# Worked example: density, Debye temperature, mean nearest-neighbour distance and longitudinal speed of sound for crystals of three elements

We consider 9 crystals of three elements. For each of them, density, Debye temperature, mean nearest-neighbour distance and longitudinal speed of sound were calculated with PET-OMAD-S+D3(BJ), using UPET 0.3.1.

| crystal | density (g/cm³) | elastic Debye temperature (K) | mean nearest-neighbour distance (Å) | longitudinal speed of sound (km/s) |
|---|---|---|---|---|
| Si7GeC8 (Pm) | 3.663 | 1037.62 | 1.8779 | 11.1 |
| Sr2SeS (P4/mmm) | 4.385 | 295.21 | 3.0035 | 4.6 |
| Al2AsP (R3m) | 3.150 | 420.68 | 2.3713 | 6.5 |
| Cu2BrCl (P-4m2) | 5.193 | 170.36 | 2.2946 | 3.9 |
| GaAlSb2 (I-42d) | 5.070 | 258.05 | 2.6210 | 4.3 |
| LaOF (P4/nmm) | 5.885 | 443.95 | 2.4768 | 5.9 |
| Cu4Br3Cl (P-43m) | 5.442 | 165.25 | 2.3101 | 3.7 |
| Cu4BrCl3 (P-43m) | 4.914 | 167.80 | 2.2786 | 4.0 |
| ScIn2N3 (Cmc2_1) | 5.943 | 365.62 | 2.0965 | 5.8 |

For Si7GeC8 the Debye temperature is 1037.62 K, the highest value in the table. For Cu4Br3Cl it is 165.25 K, the lowest value. A tendency appears when we sort by the Debye temperature. As the Debye temperature becomes higher, the longitudinal speed of sound mostly becomes higher. Cu2BrCl and Cu4BrCl3 run against this tendency. Although Cu2BrCl has the higher Debye temperature (170.36 K, compared with 167.80 K for Cu4BrCl3), its longitudinal speed of sound of 3.9 km/s is lower than the 4.0 km/s of Cu4BrCl3. Of the crystals in the table, 3 contain copper. Their average Debye temperature is 167.80 K. For the remaining crystals the average is 470.19 K.